For 10 crystals that contain rubidium, the effective electron mass, band gap and mean nearest-neighbour distance given here come from PBE calculations run in the unnamed plane-wave code.

```
crystal      structure  electron mass (mₑ)  band gap (eV)  mean nearest-neighbour distance (Å)
Rb3Na2Br5       I4/mmm                0.39            3.8                               3.2220
CsRbHgPdI6    P4_2/mmc                0.50            1.0                               2.9959
Rb4BrClF2         P4/m                0.43            3.7                               2.9447
Rb2ClF          P4/mbm                0.45            4.4                               2.9254
Rb2SnBr3Cl3       Fmm2                0.47            1.7                               2.8262
RbK5S6            Amm2                0.53            1.5                               2.6852
Rb5LiS6           Amm2                0.77            1.4                               2.6489
RbScO2        P6_3/mmc                0.69            3.5                               2.3479
Rb3KHg2O4         Amm2                0.74            2.1                               2.2970
RbGaF4           I-4m2                0.64            5.4                               1.9973
```

The effective electron mass tends to run against the mean nearest-neighbour distance: a larger mean nearest-neighbour distance usually comes with a smaller effective electron mass. The tendency does not hold for Rb5LiS6 and RbGaF4. With a larger mean nearest-neighbour distance (2.6489 Å against 1.9973 Å), Rb5LiS6 still has a larger effective electron mass (0.77 mₑ against 0.64 mₑ). Rb3Na2Br5 has the largest mean nearest-neighbour distance in the table (3.2220 Å), and RbGaF4 has the smallest mean nearest-neighbour distance (1.9973 Å). With mean nearest-neighbour distances of 2.6852 Å and 2.6489 Å, RbK5S6 and Rb5LiS6 are almost alike in mean nearest-neighbour distance, yet their effective electron masses differ clearly: 0.53 mₑ against 0.77 mₑ.